Point defects in crystals that contain silicon and their change in volume per atom, maximum gap near the Fermi level and distance to the site's neighbours

This table covers change in volume per atom, maximum gap near the Fermi level and distance to the site's neighbours for 10 point defects in crystals that contain silicon. The numbers come from calculations. They were run in the unnamed plane-wave code with PBEsol.

```
crystal	crystal structure	defect	change in volume (%)	max. gap near the Fermi level (eV)	mean distance to neighbours (Å)
SiO2	Ibam	Ge-doped, cell of 54 atoms	1.04	5.30	1.73
SiN2	Pa-3	Tl-doped, cell of 48 atoms	3.98	3.97	2.15
In2Si2O7	C2/m	Bi-doped, cell of 33 atoms	1.87	2.93	2.36
In2SiGeO7	Cm	Sn-doped, cell of 44 atoms	1.44	2.32	1.95
CdSiP2	I-42d	Se-doped, cell of 40 atoms	0.13	1.17	2.63
Mg2Si2AsP3	C2	6.67% S	-0.48	1.12	2.44
MgSiP2	I-42d	Ga-doped, cell of 64 atoms	0.35	1.11	2.34
CdAg2SiS4	Pmn2_1	Zn-doped, cell of 32 atoms	-1.70	1.10	2.35
SiGe	Cm	10% Bi	3.42	0.23	2.70
Ca3SiO	Imma	12.5% S	4.36	0.20	2.56
```

The top value of the maximum gap near the Fermi level belongs to Ge-doped SiO2: 5.30 eV. The bottom value belongs to Ca3SiO with 12.5% S: 0.20 eV. A larger maximum gap near the Fermi level mostly goes with a smaller distance to the site's neighbours. The link is not strict. An exception is Se-doped CdSiP2 compared with Zn-doped CdAg2SiS4. Its maximum gap near the Fermi level is larger: 1.17 eV versus 1.10 eV. Its distance to the site's neighbours is larger: 2.63 Å versus 2.35 Å.